Calculations with r2SCAN in the unnamed code gave the gap between filled and empty levels and defect formation energy for 6 point defects in crystals that contain gallium, which are tabulated below.

| crystal | crystal structure | defect | gap between filled and empty levels (eV) | defect formation energy (eV) |
|---|---|---|---|---|
| Ba2NbGaO6 | P4/mmm | Ba vacancy, cell of 29 atoms | 0.00 | 9.39 |
| Ga6Sb3As2P | Cm | Ga vacancy (site 6 of 6), cell of 23 atoms | 0.00 | 2.69 |
| Ga6SbAsP4 | C222 | P-on-Ga antisite (next to 4 P), cell of 48 atoms | 0.35 | 3.01 |
| AlGaInSb3 | Cm | Ga-on-In antisite, cell of 36 atoms | 0.62 | 0.08 |
| Sc2AlGaN4 | I-4 | N interstitial, cell of 33 atoms | 0.67 | 2.62 |
| Li3AlGa2O6 | Cm | O vacancy (site 3 of 4), cell of 35 atoms | 2.06 | 5.47 |

A mean gap between filled and empty levels of 1.12 eV was found for the 3 crystals that contain aluminium, and one of 0.12 eV for the rest. We found no systematic connection between the gap between filled and empty levels and the defect formation energy here. Defect energies were computed for neutral defects, taking the pure elements as the reservoir for exchanged atoms.